# Table of germanium vacancies in crystals that contain germanium with maximum shift of a host atom, defect formation energy and outward shift of the neighbours

Below are 12 germanium vacancies in crystals that contain germanium with their maximum shift of a host atom, defect formation energy and outward shift of the neighbours. All values are calculated: MACE-MPA-0, run in MACE 0.3.16.

| crystal | crystal structure | defect | max. shift of a host atom (Å) | defect formation energy (eV) | mean outward shift of neighbours (Å) |
|---|---|---|---|---|---|
| MgTi2GeO6 | R3 | Ge vacancy, cell of 39 atoms | 0.5 | -1.090 | 0.06 |
| Ge2Sn3 | R3m | Ge vacancy (site 2 of 4), cell of 29 atoms | 0.6 | 0.818 | -0.44 |
| GeSn | wurtzite | Ge vacancy, cell of 35 atoms | 0.4 | 0.998 | -0.37 |
| Si3Ge2C | P3m1 | Ge vacancy (site 2 of 2), cell of 23 atoms | 0.4 | 1.234 | -0.35 |
| SiGe7 | R3m | Ge vacancy (site 2 of 7), cell of 31 atoms | 0.4 | 1.859 | -0.30 |
| Ge9Sn | R3m | Ge vacancy (site 5 of 9), cell of 29 atoms | 0.4 | 1.908 | -0.32 |
| SiGe | Cm | Ge vacancy (site 4 of 4), cell of 31 atoms | 0.4 | 2.521 | -0.26 |
| Si2Ge | P3m1 | Ge vacancy (site 1 of 4), cell of 47 atoms | 0.2 | 2.631 | -0.22 |
| Si8Ge3Sn | P3m1 | Ge vacancy (site 3 of 3), cell of 35 atoms | 0.3 | 2.694 | -0.20 |
| Ge3N4 | Fd-3m | Ge vacancy (6-fold site), cell of 27 atoms | 0.2 | 6.323 | 0.16 |
| Ge2SiN4 | P2_1/m | Ge vacancy (site 2 of 2), cell of 27 atoms | 0.3 | 8.883 | -0.01 |
| SiGeO4 | Cmmm | Ge vacancy, cell of 23 atoms | 0.1 | 10.102 | 0.07 |

The outward shift of the neighbours is largest for the Ge vacancy in Ge3N4, with 0.16 Å, and smallest for the Ge vacancy in Ge2Sn3, with -0.44 Å. Where the maximum shift of a host atom is larger, the outward shift of the neighbours is mostly smaller. The Ge vacancy in MgTi2GeO6 and the Ge vacancy in GeSn go against this. The Ge vacancy in MgTi2GeO6 has the larger maximum shift of a host atom (0.5 Å against 0.4 Å), yet its outward shift of the neighbours is larger: 0.06 Å against -0.37 Å. The energies assume neutral defects. Atoms added or removed come from or go to the pure elements.